Crystals of space group P3m1 compared by formation energy and volume per atom

We calculated the formation energy and volume per atom of 11 crystals of space group P3m1 with SevenNet-0, using SevenNet 0.13.0, and list them in the table. The mean atomic mass in the table is not a result of the calculations but follows directly from the formula.

```
crystal	mean atomic mass (u)	formation energy (eV/atom)	volume per atom (Å³)
GaIn2Sb3	110.8	-0.1154	34.38
Ni2Cu3Ir	83.4	0.0699	12.19
Al5GaSb6	77.9	-0.1788	30.23
In3P2N	70.1	0.0293	22.58
CoCuSbP	68.8	-0.1762	15.73
Nb3Mn8Al	62.1	-0.1981	13.00
Ga6AsP5	54.0	-0.4094	21.30
ZrHfSnO6	53.8	-2.7533	11.31
MgZn5Cd2S8	52.0	-0.8206	22.01
BeCdO2	38.4	-1.5899	11.43
TiSiC2	25.0	-0.2575	11.70
```

Crystals with a higher mean atomic mass tend to have a higher formation energy as well. ZrHfSnO6 and TiSiC2 provide a counterexample. The mean atomic mass of ZrHfSnO6 is higher (53.8 u against 25.0 u), but the formation energy of ZrHfSnO6 is lower (−2.7533 eV/atom against −0.2575 eV/atom). Among these crystals, ZrHfSnO6 has the lowest formation energy, −2.7533 eV/atom, and Ni2Cu3Ir the highest, 0.0699 eV/atom. Ga6AsP5 and ZrHfSnO6 have nearly the same mean atomic mass, 54.0 u and 53.8 u, but clearly different formation energies, −0.4094 eV/atom and −2.7533 eV/atom.